Calculated electron affinity and band gap of films with (001) faces

For 12 films with (001) faces we tabulate the electron affinity and band gap. These are computed results, obtained with PBE using VASP.

```
crystal      crystal structure              film  electron affinity (eV)  band gap (eV)
MgF2(001)                 Pa-3             5.0 Å                    2.65           5.64
RbF(001)             rock salt            17.2 Å                    0.81           4.87
PbF2(001)                 Pnma            11.7 Å                    2.15           4.37
HfO2(001)               P2_1/c             5.3 Å                    2.78           4.28
BaI2(001)                 Pnma             5.4 Å                    2.52           4.21
CaMoO4(001)             I4_1/a            11.6 Å                    4.18           3.30
HfTiO4(001)               C2/m            19.5 Å                    5.38           3.02
Si(001)                diamond   4.1 Å, H-capped                    3.36           2.30
Ge(001)                diamond  11.5 Å, H-capped                    3.96           0.73
MoSBr(001)               F-43m            10.1 Å                    4.28           0.67
MgO(001)                 Pm-3n             9.4 Å                    3.74           0.64
Si3Ge(001)                P2/m  20.3 Å, H-capped                    3.79           0.58
```

As a general trend, a crystal with a larger band gap tends to have a smaller electron affinity. One case running against this is HfTiO4(001), whose band gap (3.02 eV) exceeds that of MgO(001) (0.64 eV) while its electron affinity (5.38 eV) is larger than that of MgO(001) (3.74 eV).

The largest electron affinity in the table belongs to HfTiO4(001), at 5.38 eV, and the smallest to RbF(001), at 0.81 eV. If we separate out the 3 crystals that contain fluorine, their mean electron affinity comes to 1.87 eV, compared with 3.78 eV for the rest.